## Single layers: band gap, electron affinity and ionisation energy

Calculated band gap, electron affinity and ionisation energy are given for 6 single layers, using RPBE+D3(BJ) as implemented in PySCF. Geometry relaxation had been carried out with PBE+D3(BJ) before these calculations.

| crystal | band gap (eV) | electron affinity (eV) | ionisation energy (eV) |
|---|---|---|---|
| BiSbTe3 | 0.902 | 4.155 | 5.1 |
| Sb2Se3 | 0.851 | 4.393 | 5.2 |
| InTe | 1.685 | 3.724 | 5.4 |
| InS | 1.917 | 4.542 | 6.5 |
| SnS2 | 1.618 | 5.382 | 7.0 |
| ZnCl2 | 4.707 | 3.083 | 7.8 |

- Crystals with a larger band gap tend to have a higher ionisation energy as well.
- An exception is BiSbTe3, whose band gap of 0.902 eV exceeds that of Sb2Se3 (0.851 eV), yet whose ionisation energy (5.1 eV) is lower than that of Sb2Se3 (5.2 eV).
- The largest band gap in the table belongs to ZnCl2 (4.707 eV), the smallest to Sb2Se3 (0.851 eV).